## Maximum zone-centre phonon frequency without LO shift, band gap and elastic constant C33 across crystals of three elements, computed values

The table below lists the maximum zone-centre phonon frequency without LO shift, band gap and elastic constant C33 of 9 crystals of three elements, all calculated with optB88-vdW in CP2K 2026.2.

| crystal | structure | max. phonon at Γ, no LO shift (cm⁻¹) | band gap (eV) | C33 (GPa) |
|---|---|---|---|---|
| GeSnN2 | R-3m | 423.11 | 0.00 | 212 |
| ReTeS | R3m | 359.75 | 0.00 | 61 |
| CdPbAs2 | I-42d | 188.71 | 0.00 | 56 |
| HfVN2 | P-6m2 | 638.74 | 0.00 | 594 |
| Pt2BrN | P-4m2 | 644.44 | 0.00 | 223 |
| Sn3Se5S | P3m1 | 284.80 | 0.36 | 28 |
| BaTiS3 | P3m1 | 396.55 | 0.67 | 85 |
| Ge3I4Br2 | P-3m1 | 188.17 | 1.02 | 25 |
| CsBiS2 | R-3m | 241.66 | 1.20 | 73 |

The elastic constant C33 spans the range from 25 GPa for Ge3I4Br2 to 594 GPa for HfVN2. If you compare two crystals from the table, the one with the higher maximum zone-centre phonon frequency without LO shift usually also has the higher elastic constant C33. The tendency does not hold for ReTeS and CsBiS2. The maximum zone-centre phonon frequency without LO shift of ReTeS is higher, 359.75 cm⁻¹ compared with 241.66 cm⁻¹, but its elastic constant C33, 61 GPa, is lower than that of CsBiS2, 73 GPa. The maximum zone-centre phonon frequency without LO shift of HfVN2 (638.74 cm⁻¹) is very close to that of Pt2BrN (644.44 cm⁻¹), while the elastic constant C33 is clearly different: 594 GPa for HfVN2 and 223 GPa for Pt2BrN.